We calculated change in volume per atom, maximum atomic spin moment and distance to the site's neighbours for 8 point defects in crystals that contain manganese. The runs used PBE in GPAW. Results are in the table.

```
crystal   crystal structure                                           defect  change in volume (%)  max. spin moment of an atom (μB)  mean distance to neighbours (Å)
Mn3Zn2O8             P6_3mc                       Ag-doped, cell of 26 atoms                  3.36                               2.8                            2.119
TiMnO3                  R-3                       Sb-doped, cell of 40 atoms                  2.16                               4.2                            2.145
KMnF3      cubic perovskite                                           25% Cu                 -3.58                               4.3                            2.165
LaMn2Si2             I4/mmm  25% Sb, −1.5% biaxial strain in the (001) plane                  5.45                               2.0                            2.544
MnNi4Cu3             I4/mmm                                         16.7% Pd                  2.43                               3.4                            2.580
MnSi                  P2_13                                           25% Zn                  4.18                               1.5                            2.641
MnZn              CsCl type                       Cd-doped, cell of 32 atoms                  1.79                               3.3                            2.708
MnTe2                  Pa-3                                         12.5% Bi                  2.45                               3.5                            2.871
```

The change in volume per atom of LaMn2Si2 with 25% Sb is the largest in the set (5.45 %). The change in volume per atom of KMnF3 with 25% Cu is the smallest (-3.58 %). Sorting by change in volume per atom roughly reverses the order by maximum atomic spin moment. A larger change in volume per atom mostly means a smaller maximum atomic spin moment. The trend fails for MnTe2 with 12.5% Bi and Cd-doped MnZn. Of the two, MnTe2 with 12.5% Bi has the larger change in volume per atom, at 2.45 % against 1.79 %. Yet its maximum atomic spin moment of 3.5 μB is larger than the 3.3 μB of Cd-doped MnZn.